This table contains calculated values of electron affinity and minimum direct gap for 7 films that contain phosphorus. The calculations used r2SCAN+D3(BJ) and were carried out in GPAW. Prior to these calculations, all structures were relaxed with PBEsol.

\begin{tabular}{lrrrr}
\hline
crystal & crystal structure & film & electron affinity (eV) & minimum direct gap (eV) \\
\hline
GaIn2AsP2(100) & Imm2 & 8.2 Å & 3.897 & 1.59 \\
Ga3As2P(100) & I-4m2 & 7.9 Å & 4.022 & 1.69 \\
Al2GaAs2P(11-20) & P3m1 & 7.9 Å & 4.187 & 1.72 \\
BP(110) & zinc blende & 16.0 Å & 5.060 & 1.76 \\
GaP(10-10) & wurtzite & 10.0 Å & 3.768 & 1.81 \\
GaIn2P3(100) & I-4m2 & 4.0 Å & 3.732 & 1.81 \\
AlP(11-20) & wurtzite & 5.8 Å & 4.426 & 1.82 \\
\hline
\end{tabular}

The values of minimum direct gap and electron affinity in the table are not related in a clear way. The 3 crystals that contain arsenic have a mean minimum direct gap of 1.67 eV. The others have a mean of 1.80 eV. The largest minimum direct gap in the table belongs to AlP(11-20) (1.82 eV), the smallest to GaIn2AsP2(100) (1.59 eV).